Listed here are the volume per atom, density and formation energy of 7 crystals of three elements, as obtained from r2SCAN+SOC calculations run in the unnamed code.

\begin{tabular}{lrrr}
\hline
crystal & volume per atom (Å³) & density (g/cm³) & formation energy (eV/atom) \\
\hline
HgCdSe2 (Cm) & 29.05 & 6.73 & -0.515 \\
Y3Mg2In (P-3m1) & 27.04 & 4.40 & -0.340 \\
Al3InSe4 (Pm-3m) & 21.62 & 4.91 & -0.413 \\
ThAl2Pt (Cmcm) & 20.14 & 9.92 & -0.890 \\
ThNCl (P4/nmm) & 19.51 & 7.99 & -2.439 \\
Zr4SiGe7 (Cm) & 18.06 & 6.91 & -0.629 \\
TiZnIr2 (Heusler) & 14.05 & 14.70 & -0.779 \\
\hline
\end{tabular}

There is a tendency for the formation energy to be lower when the density is higher. One exception is TiZnIr2. Its density is higher than that of ThNCl (14.70 g/cm³ against 7.99 g/cm³), and still its formation energy, at -0.779 eV/atom, is higher than that of ThNCl, at -2.439 eV/atom. Of the crystals in the table, TiZnIr2 has the highest density (14.70 g/cm³) and Y3Mg2In the lowest (4.40 g/cm³).